### Point defects in crystals that contain selenium compared by distance to the site's neighbours and substitution energy

The rows hold 10 point defects in crystals that contain selenium. Their distance to the site's neighbours and substitution energy are calculated values, obtained with HSE06 in the unnamed code.

\begin{tabular}{lrrrr}
\hline
crystal & crystal structure & defect & mean distance to neighbours (Å) & substitution energy (eV) \\
\hline
Cu2ZnSnSe4 & I-42m & Hf-doped, cell of 40 atoms & 2.535 & -2.151 \\
In2Ni3Se2 & R-3m & Pt-doped, cell of 28 atoms & 2.414 & -0.309 \\
PbSe2 & I4/mcm & S-doped, cell of 24 atoms & 2.233 & 0.119 \\
CdSe & rock salt & Zn-doped, cell of 32 atoms & 2.820 & 0.144 \\
Ga4CdSb4Se & R3m & S-doped, cell of 30 atoms & 2.526 & 0.428 \\
CuAgHgSiSe4 & I-4 & Bi-doped, cell of 32 atoms & 2.848 & 1.199 \\
ZnSe & wurtzite & Pb-doped, cell of 36 atoms & 2.869 & 1.752 \\
CdHg2Se2S & Cmc2\_1 & As-doped, cell of 36 atoms & 2.589 & 2.005 \\
ScZrAgSe4 & Imma & Al-doped, cell of 28 atoms & 2.583 & 2.819 \\
Sr5TeSe4 & I4/m & As-doped, cell of 40 atoms & 3.205 & 3.063 \\
\hline
\end{tabular}

Where the distance to the site's neighbours is larger, the substitution energy is mostly higher too. One exception is Bi-doped CuAgHgSiSe4. Its distance to the site's neighbours is larger than that of Al-doped ScZrAgSe4, 2.848 Å against 2.583 Å. Yet its substitution energy is lower, 1.199 eV against 2.819 eV. In distance to the site's neighbours, Hf-doped Cu2ZnSnSe4 and S-doped Ga4CdSb4Se are close, at 2.535 Å and 2.526 Å. In substitution energy they are far apart, at -2.151 eV and 0.428 eV.